For 6 point defects in crystals that contain phosphorus, the change in volume per atom and distance to the site's neighbours were calculated with LAK using VASP 6.6.1. The results are collected in the following table.

| crystal | crystal structure | defect | change in volume (%) | mean distance to neighbours (Å) |
|---|---|---|---|---|
| K4HgP2 | R-3m | 25% Ba, +0.8% biaxial strain in the (0001) plane | 3.560 | 3.6498 |
| Au2PTe3I2 | Pm | 16.7% Se, −1% biaxial strain in the (001) plane | -0.715 | 2.5993 |
| AlInAsP | R3m | Ge-doped, cell of 32 atoms | 0.994 | 2.5845 |
| Nb3AsP2 | Cm | 25% C | -2.976 | 2.4295 |
| In5As2P3 | I-4m2 | 20% Si | -5.709 | 2.4191 |
| NbP | NiAs type | 25% O | -7.893 | 2.4191 |

Crystals with a larger change in volume per atom tend to have a larger distance to the site's neighbours as well, although the relation is not strict. The trend does not hold for all pairs. The change in volume per atom of Ge-doped AlInAsP is larger than that of Au2PTe3I2 with 16.7% Se (0.994 % against -0.715 %), but its distance to the site's neighbours is smaller (2.5845 Å against 2.5993 Å).